Here we look at 9 point defects in crystals that contain bromine. For each one, the distance to the site's neighbours, maximum atomic spin moment and gap between filled and empty levels were computed with r2SCAN+D3(BJ), using VASP 6.6.1, and the results are collected in the table.

| crystal | crystal structure | defect | mean distance to neighbours (Å) | max. spin moment of an atom (μB) | gap between filled and empty levels (eV) |
|---|---|---|---|---|---|
| Bi2BrClO2 | P4mm | Pb-doped, cell of 24 atoms | 2.387 | 0.2 | 0.128 |
| BiBr3 | C2/m | Si-doped, cell of 32 atoms | 2.574 | 0.3 | 0.594 |
| SbBr3 | R-3 | Sn-doped, cell of 32 atoms | 2.811 | 0.3 | 0.479 |
| H6C6Br3N | P2_1/m | S-doped, cell of 32 atoms | 1.697 | 0.4 | 0.975 |
| NbBr4 | C2/m | 12.5% Te | 2.668 | 0.4 | 0.420 |
| BrF3 | Cmc2_1 | 12.5% Te | 1.863 | 0.5 | 0.166 |
| BiSBr | Pnma | Se-doped, cell of 24 atoms | 2.929 | 0.5 | 0.662 |
| BeBr2 | Ibam | 25% Se | 2.193 | 0.5 | 1.058 |
| InBrO | Pmmn | 12.5% S | 2.576 | 0.5 | 1.051 |

For gap between filled and empty levels and distance to the site's neighbours, this table shows no clear relation. Scanning the distance to the site's neighbours column, you will find the largest value for Se-doped BiSBr, at 2.929 Å, and the smallest for S-doped H6C6Br3N, at 1.697 Å.